Computed change in volume per atom, distance to the site's neighbours and substitution energy in point defects in crystals that contain sulfur

Here I collect 10 point defects in crystals that contain sulfur together with their change in volume per atom, distance to the site's neighbours and substitution energy. All values come from my own r2SCAN calculations in the unnamed code.

| crystal | crystal structure | defect | change in volume (%) | mean distance to neighbours (Å) | substitution energy (eV) |
|---|---|---|---|---|---|
| Zn2SeS | P-4m2 | Te-doped, cell of 32 atoms | 2.440 | 2.591 | 1.061 |
| Zn2CdS3 | I-4m2 | Cl-doped, cell of 30 atoms | 2.166 | 2.642 | 1.411 |
| SiS2 | I-42d | Sn-doped, cell of 48 atoms | 1.759 | 2.403 | 1.026 |
| GeSnSeS3 | C2/m | Cl-doped, cell of 24 atoms | 0.916 | 2.791 | -0.865 |
| ZnS | zinc blende | Cr-doped, cell of 32 atoms | 0.553 | 2.385 | 1.238 |
| GeS2 | I-42d | In-doped, cell of 48 atoms | 0.480 | 2.462 | 0.806 |
| PaSO | half-Heusler | P-doped, cell of 24 atoms | 0.454 | 2.629 | 1.429 |
| Cu2GeSe2S | Cmc2_1 | P-doped, cell of 36 atoms | -0.229 | 2.266 | 0.350 |
| HgS | zinc blende | Ga-doped, cell of 54 atoms | -0.412 | 2.330 | -1.103 |
| V2AuPdS4 | P-3m1 | Mn-doped, cell of 32 atoms | -0.792 | 2.296 | 1.984 |

If I compare two crystals from the table, the one with the larger change in volume per atom more often than not has the larger distance to the site's neighbours. Not every pair fits. For Te-doped Zn2SeS and Cl-doped GeSnSeS3 the change in volume per atom is 2.440 % and 0.916 %, the distance to the site's neighbours 2.591 Å and 2.791 Å, so Te-doped Zn2SeS has the smaller distance to the site's neighbours in spite of its larger change in volume per atom. At one end of the range in distance to the site's neighbours stands Cl-doped GeSnSeS3 with 2.791 Å, at the other P-doped Cu2GeSe2S with 2.266 Å.

The defect energies refer to neutral defects, with atoms taken from or given to the pure elements.